Calculated values, PBEsol in the unnamed plane-wave code: Poisson's ratio, maximum zone-centre phonon frequency without LO shift and electron–phonon coupling constant for 16 crystals of two elements, one row per crystal.

```
crystal    structure  Poisson's ratio  max. phonon at Γ, no LO shift (cm⁻¹)  electron–phonon coupling λ
Pd5Pt3          R-3m            0.371                                 237.5                        0.36
Ag5Pt3          R-3m            0.366                                 206.6                        0.16
Ta5Mo           Cmmm            0.359                                 202.8                        0.76
TiMo2      CdI2 type            0.349                                 255.1                        0.50
CuIr         WC type            0.339                                 249.2                        0.48
ReW3        P4_2/mmc            0.316                                 247.6                        0.94
Al5Ni           C2/m            0.315                                 395.6                        0.38
LaPt2    cubic Laves            0.309                                 208.0                        0.20
NbW4            R-3m            0.300                                 253.9                        0.20
Zr3N            R-3c            0.290                                 516.5                        0.50
Ti2N           P-31m            0.289                                 605.1                        0.51
Rh7Sn          Fm-3m            0.280                                 258.4                        0.35
TiRh7          Fm-3m            0.253                                 266.8                        0.34
AlIr7          Fm-3m            0.252                                 269.5                        0.38
Zr6C5           C2/m            0.199                                 638.8                        0.25
Ti6C5           C2/m            0.189                                 720.0                        0.22
```

I see a tendency for the Poisson's ratio to be lower where the maximum zone-centre phonon frequency without LO shift is higher. Compare TiMo2 and LaPt2. The maximum zone-centre phonon frequency without LO shift of TiMo2 is higher (255.1 cm⁻¹ against 208.0 cm⁻¹), and still its Poisson's ratio is higher (0.349 against 0.309). Al5Ni and Rh7Sn likewise do not fit. I get a higher maximum zone-centre phonon frequency without LO shift for Al5Ni (395.6 cm⁻¹) than for Rh7Sn (258.4 cm⁻¹), and still the Poisson's ratio of Al5Ni (0.315) is higher than that of Rh7Sn (0.280).